### Results for crystals of space group R-3m, effective hole mass and volume per atom

For 9 crystals of space group R-3m I computed the effective hole mass and volume per atom with r2SCAN in VASP 6.6.1, and the results are collected in the table below. The mean atomic mass given in the table is derived from the formula alone.

```
crystal     hole mass (mₑ)  volume per atom (Å³)  mean atomic mass (u)
Mg2AlGa3O8            1.43                10.156                    29
Al2CdSO3              1.03                12.350                    35
Sc4Cu3AgO8            1.00                13.096                    38
Ga4Cl7                2.74                27.022                    48
Rb2LiInCl6            1.57                26.640                    51
Na3Ag3As2             0.29                23.130                    68
HfSn3Se4S4            0.44                25.328                    82
Cs2O                  2.43                34.366                    94
InTlS2                0.32                24.262                    96
```

Cs2O has the largest volume per atom in the table at 34.366 Å³, while Mg2AlGa3O8 has the smallest at 10.156 Å³. On the whole, a larger volume per atom goes along with a higher mean atomic mass in this set. This does not hold for Ga4Cl7 and InTlS2: the volume per atom of Ga4Cl7 is larger (27.022 Å³ compared with 24.262 Å³), but its mean atomic mass is lower, 48 u against 96 u. The 4 crystals that contain oxygen have a mean volume per atom of 17.492 Å³, against 25.276 Å³ for the rest.